We calculated density of states near the Fermi level and Fermi velocity for 8 crystals of three elements with r2SCAN+D3(BJ) in VASP, and the results are collected in the table below. Before these calculations, the structures were relaxed with a different method, PBEsol. Unlike the other columns, mean atomic mass follows from the chemical formula alone.

```
crystal,mean atomic mass (u),DOS within 0.2 eV of the Fermi level (states/eV per atom),mean Fermi velocity (×10⁵ m/s)
Eu2TeS (P4/mmm),116,1.330,0.68
CuHgO2 (P3m1),74,0.775,1.95
ZnCuO2 (P3m1),40,0.633,2.26
AlAuTe2 (P3m1),120,0.224,3.13
AlHgO2 (R-3m),65,0.348,3.77
Ga2PN (R-3m),46,0.247,9.30
B2PN (R-3m),17,0.230,10.77
Ag2AuSn (P3m1),133,0.290,11.44
```

Sorting by density of states near the Fermi level mostly sorts by Fermi velocity in reverse: crystals with a higher density of states near the Fermi level generally show a lower Fermi velocity. Compare Ag2AuSn with AlAuTe2: Ag2AuSn has the higher density of states near the Fermi level, 0.290 states/eV per atom against 0.224 states/eV per atom, and still its Fermi velocity is higher, 11.44 ×10⁵ m/s against 3.13 ×10⁵ m/s. The 3 crystals that contain oxygen have a mean Fermi velocity of 2.66 ×10⁵ m/s, against 7.06 ×10⁵ m/s for the rest. Ag2AuSn comes out on top for Fermi velocity with 11.44 ×10⁵ m/s, while Eu2TeS sits at the bottom with 0.68 ×10⁵ m/s.